Films that contain gallium, calculated band gap, electron affinity, surface energy and mean nearest-neighbour distance

The table lists 10 films that contain gallium with their band gap, electron affinity, surface energy and mean nearest-neighbour distance, calculated with PBEsol in GPAW 26.7.0.

```
crystal            crystal structure    film  band gap (eV)  electron affinity (eV)  surface energy (J/m²)  mean nearest-neighbour distance (Å)
GaInAs2(11-20)                   R3m   4.2 Å           1.56                   3.652                    0.5                                2.464
Ga2Se3(010)                       Cc  11.7 Å           1.27                   4.127                    0.4                                2.379
GaAlAs2(11-20)                  P3m1  16.0 Å           1.06                   4.071                    0.7                                2.445
GaIn2Sb3(11-20)                 P3m1   4.5 Å           1.03                   3.829                    0.4                                2.696
Cs2Ga2Br3Cl3(110)               Fmm2  15.0 Å           0.96                   4.548                    0.2                                2.698
GaIn2SbAs2(100)                 Imm2   8.6 Å           0.95                   3.922                    0.5                                2.549
AlGaSe3(010)                      Cm   5.7 Å           0.91                   4.451                    0.2                                2.379
AlGa2As3(11-20)                 P3m1  10.1 Å           0.68                   4.408                    0.7                                2.448
GaIn2As3(11-20)                 P3m1   6.3 Å           0.32                   4.652                    0.6                                2.541
GaInSb2(11-20)                   R3m   6.7 Å           0.00                   4.595                    0.5                                2.692
```

Where the electron affinity is larger, the band gap is mostly smaller. Against the tendency, the band gap of Ga2Se3(010) is larger than that of GaIn2Sb3(11-20) (1.27 eV against 1.03 eV), although Ga2Se3(010) has the larger electron affinity (4.127 eV against 3.829 eV). The tendency is also not followed by Cs2Ga2Br3Cl3(110) when compared with AlGa2As3(11-20). Although a larger electron affinity is recorded for Cs2Ga2Br3Cl3(110) (4.548 eV, against 4.408 eV for AlGa2As3(11-20)), its band gap of 0.96 eV is larger than that of AlGa2As3(11-20), which is 0.68 eV. Of all entries, the band gap is largest for GaInAs2(11-20), at 1.56 eV, and smallest for GaInSb2(11-20), at 0.00 eV.